Mean nearest-neighbour distance and surface energy in a set of films with (110) faces

For 18 films with (110) faces, I computed the mean nearest-neighbour distance and surface energy with Quantum ESPRESSO at the PBE level, and the results are collected in the following table.

| crystal | crystal structure | film | mean nearest-neighbour distance (Å) | surface energy (J/m²) |
|---|---|---|---|---|
| HfN(110) | rock salt | 12.8 Å | 2.213 | 2.658 |
| Co(110) | fcc | 13.7 Å | 2.426 | 2.477 |
| FeCo(110) | CsCl type | 8.0 Å | 2.417 | 2.286 |
| YN(110) | rock salt | 20.8 Å | 2.354 | 2.143 |
| GaN(110) | zinc blende | 6.4 Å | 1.906 | 1.674 |
| HfSiO4(110) | F-43m | 8.7 Å | 1.677 | 1.539 |
| NiCu3(110) | Pmmm | 8.3 Å | 2.499 | 1.479 |
| ZnO(110) | rock salt | 7.7 Å | 2.084 | 1.409 |
| CaO(110) | rock salt | 6.8 Å | 2.243 | 1.398 |
| HfTi3N4(110) | P4/mmm | 6.5 Å | 2.079 | 1.236 |
| MnNi2Sn(110) | Heusler | 8.6 Å | 2.542 | 1.210 |
| ZrMnInAu(110) | P4mm | 7.4 Å | 2.827 | 0.974 |
| Mo5As4(110) | I4/m | 13.7 Å | 2.536 | 0.950 |
| AlP(110) | zinc blende | 11.7 Å | 2.356 | 0.900 |
| MgCd(110) | Pmma | 5.5 Å | 2.963 | 0.485 |
| SnS2(110) | Fd-3m | 10.5 Å | 2.551 | 0.294 |
| LiI(110) | rock salt | 6.4 Å | 2.910 | 0.211 |
| HgTe(110) | zinc blende | 4.7 Å | 2.798 | 0.075 |

At 2.658 J/m², the surface energy of HfN(110) is the highest in the set. The lowest surface energy belongs to HgTe(110), with 0.075 J/m². Where one crystal has a larger mean nearest-neighbour distance than another, its surface energy is in most cases lower. Co(110) does not fit this tendency: its mean nearest-neighbour distance is larger than that of HfTi3N4(110) (2.426 Å against 2.079 Å), yet its surface energy is higher (2.477 J/m² against 1.236 J/m²). Although the mean nearest-neighbour distance is almost equal for HfN(110) (2.213 Å) and CaO(110) (2.243 Å), the surface energy is 2.658 J/m² for HfN(110) and 1.398 J/m² for CaO(110). Taking the 4 crystals that contain nitrogen as a group, I obtain a mean surface energy of 1.928 J/m², against 1.121 J/m² for all other entries.